Nitrogen-doped crystals that contain oxygen: gap between filled and empty levels and maximum atomic spin moment

The 9 nitrogen-doped crystals that contain oxygen in the following table were each treated with r2SCAN in VASP 6.6.1, and the table shows the calculated gap between filled and empty levels and maximum atomic spin moment. The geometries come from an earlier relaxation with PBEsol.

| crystal | crystal structure | defect | gap between filled and empty levels (eV) | max. spin moment of an atom (μB) |
|---|---|---|---|---|
| MgZnO2 | Pm | N-doped, cell of 24 atoms | 0.00 | 0.39 |
| Ca3SiO5 | R3m | N-doped, cell of 27 atoms | 0.00 | 0.48 |
| BaCaTi2O6 | Amm2 | N-doped, cell of 30 atoms | 0.63 | 0.51 |
| LaTa3O9 | C2/m | N-doped, cell of 26 atoms | 0.82 | 0.53 |
| HfO2 | P4_2/mnm | N-doped, cell of 24 atoms | 1.56 | 0.55 |
| SiO2 | P1 | N-doped, cell of 24 atoms | 2.11 | 0.58 |
| SnSiO4 | Cmmm | N-doped, +0.8% biaxial strain in the (001) plane, cell of 24 atoms | 1.33 | 0.58 |
| GeSnO4 | Cmmm | N-doped, cell of 24 atoms | 1.73 | 0.64 |
| GdTaO4 | C2/c | N-doped, cell of 24 atoms | 1.23 | 6.75 |

Crystals with a larger maximum atomic spin moment tend to have a larger gap between filled and empty levels as well, although the trend is not perfect. N-doped GdTaO4 and N-doped SiO2 go against this tendency. The maximum atomic spin moment is larger for N-doped GdTaO4 (6.75 μB) than for N-doped SiO2 (0.58 μB), whereas the gap between filled and empty levels of N-doped GdTaO4, 1.23 eV, is smaller than that of N-doped SiO2, 2.11 eV. At the top of the range for maximum atomic spin moment is N-doped GdTaO4, with 6.75 μB. At the bottom is N-doped MgZnO2, with 0.39 μB.